**Crystals that contain selenium: density and mean nearest-neighbour distance**

Table contents: density and mean nearest-neighbour distance of 11 crystals that contain selenium, from PBEsol calculations performed with VASP 6.6.1. The mean atomic masses listed are formula-based values, not calculation results.

| crystal | density (g/cm³) | mean nearest-neighbour distance (Å) | mean atomic mass (u) |
|---|---|---|---|
| CdAgAuSiSe4 (I-4) | 6.34 | 2.42 | 95 |
| TiSnSeO2 (Pmm2) | 5.36 | 2.12 | 56 |
| HfFeSe (half-Heusler) | 11.02 | 2.48 | 104 |
| Ba3Mn2Se8 (R-3m) | 5.38 | 2.45 | 89 |
| Zr3TiSe8 (I-42m) | 5.71 | 2.56 | 79 |
| Ge3Se4O2 (P1) | 4.64 | 2.05 | 63 |
| ZnSe (P6_3/mmc) | 5.39 | 2.41 | 72 |
| Sb2As2Te4SeS (Imm2) | 6.43 | 2.88 | 101 |
| In4Se3S (Pm-3m) | 6.31 | 2.88 | 91 |
| Cd3Te2Se (C2/m) | 7.29 | 2.88 | 112 |
| ZnPbSe2 (P4/mmm) | 7.50 | 2.87 | 108 |

A higher mean atomic mass is mostly accompanied by a higher density. For Cd3Te2Se and HfFeSe the trend does not hold: Cd3Te2Se has the higher mean atomic mass (112 u, 104 u for HfFeSe), and its density of 7.29 g/cm³ is lower than the 11.02 g/cm³ of HfFeSe.

Density is the mean atomic mass divided by the volume per atom. For Cd3Te2Se the volume per atom is 25.49 Å³, against 15.74 Å³ for HfFeSe, which makes Cd3Te2Se less dense despite its heavier atoms. The density of HfFeSe, 11.02 g/cm³, is the maximum of the set. The minimum, 4.64 g/cm³, belongs to Ge3Se4O2.